This covers 11 crystals with the Heusler structure. The density of states near the Fermi level, degree of spin polarisation near the Fermi level, maximum atomic spin moment and Fermi velocity in the table were all obtained from r2SCAN+rVV10 calculations in the unnamed code.

```
crystal  DOS within 0.2 eV of the Fermi level (states/eV per atom)  degree of spin polarisation (%)  max. spin moment of an atom (μB)  mean Fermi velocity (×10⁵ m/s)
Li2TmIn                                                        2.2                               88                               1.5                             0.9
TmInFe2                                                        2.3                               79                               2.9                             1.3
TmInAg2                                                        2.3                               84                               1.6                             1.5
AlFe2Mo                                                        0.8                               91                               0.6                             1.9
TmInAu2                                                        2.3                               81                               1.6                             2.0
AlCo2Mo                                                        0.6                               94                               1.4                             3.1
LuMnRh2                                                        0.5                               27                               4.0                             4.3
MnNi2Sn                                                        0.5                               25                               3.8                             5.7
AlFeCo2                                                        0.3                               37                               2.9                             6.2
MnRh2Sn                                                        0.3                               59                               4.0                             6.2
MnAg2Sn                                                        0.2                               24                               4.2                             9.0
```

- The largest maximum atomic spin moment here belongs to MnAg2Sn, at 4.2 μB. The smallest maximum atomic spin moment belongs to AlFe2Mo, at 0.6 μB.
- Crystals with a larger maximum atomic spin moment mostly have a lower degree of spin polarisation near the Fermi level, though not in every case.
- MnRh2Sn and MnNi2Sn go against it. The maximum atomic spin moment of MnRh2Sn is larger than that of MnNi2Sn (4.0 μB and 3.8 μB), but the degree of spin polarisation near the Fermi level of MnRh2Sn is higher: 59 % compared with 25 %.
- The mean maximum atomic spin moment is 4.0 μB among the 4 crystals that contain manganese and 1.8 μB among the remaining ones.